**Calculated bulk modulus and density of states near the Fermi level for crystals of space group Cmmm that contain tungsten**

The bulk modulus and density of states near the Fermi level in the following table were computed in the unnamed plane-wave code with r2SCAN, for 10 crystals of space group Cmmm that contain tungsten.

```
crystal,bulk modulus (GPa),DOS within 0.2 eV of the Fermi level (states/eV per atom)
TaW3,287.75,0.35
TaW,255.25,0.73
WMoSi4,226.47,0.07
ScWO4,220.97,0.27
VWSi4,209.67,0.30
LuWO4,206.79,0.42
NbWSi4,206.09,0.24
LaWO4,174.12,0.39
ZrW,173.91,1.16
TaAl6W,150.79,0.32
```

In this table, the bulk modulus and the density of states near the Fermi level are not related in any clear way.